Listed here are 15 films with (010) faces with their ionisation energy, minimum direct gap and mean nearest-neighbour distance, all calculated at the PBE level using Quantum ESPRESSO 7.5.

```
crystal,crystal structure,film,ionisation energy (eV),minimum direct gap (eV),mean nearest-neighbour distance (Å)
MgTi2O5(010),Cmcm,9.8 Å,7.6,2.69,1.8689
InAlN2(010),Pmc2_1,11.6 Å,5.1,1.04,1.9542
CsPbI3(010),Pnma,7.3 Å,6.2,2.81,3.2206
GaInAsP(010),Cm,10.3 Å,5.0,0.98,2.4499
In4SbAsP2(010),Cm,6.6 Å,5.0,0.79,2.6196
YSc2AlN4(010),C2/m,4.8 Å,3.4,0.55,2.0261
TiO2(010),Pnma,5.7 Å,7.8,3.46,1.8189
ZnHg2Te3(010),Imm2,20.6 Å,5.0,0.29,2.7413
BaCa2F6(010),Immm,8.7 Å,7.1,5.10,2.4185
Ba2LaNbO6(010),C2/m,12.3 Å,5.0,2.51,2.1754
SiCO4(010),Cc,11.7 Å,8.4,3.06,1.3925
CaCl2(010),Pnnm,6.5 Å,7.8,5.38,2.6724
Cd5HgS6(010),Cm,12.6 Å,5.9,1.21,2.5223
AlGaInP3(010),Cm,6.0 Å,5.5,0.93,2.3904
ZrTiO4(010),Pc,5.0 Å,7.6,3.23,1.9189
```

The minimum direct gap generally follows the ionisation energy: where one is higher, the other is usually larger. The tendency does not hold for AlGaInP3(010) against Ba2LaNbO6(010): the ionisation energy is higher for AlGaInP3(010) (5.5 eV against 5.0 eV), whereas its minimum direct gap is smaller (0.93 eV against 2.51 eV). The mean ionisation energy is 7.7 eV for the 3 crystals that contain titanium and 5.8 eV for the others.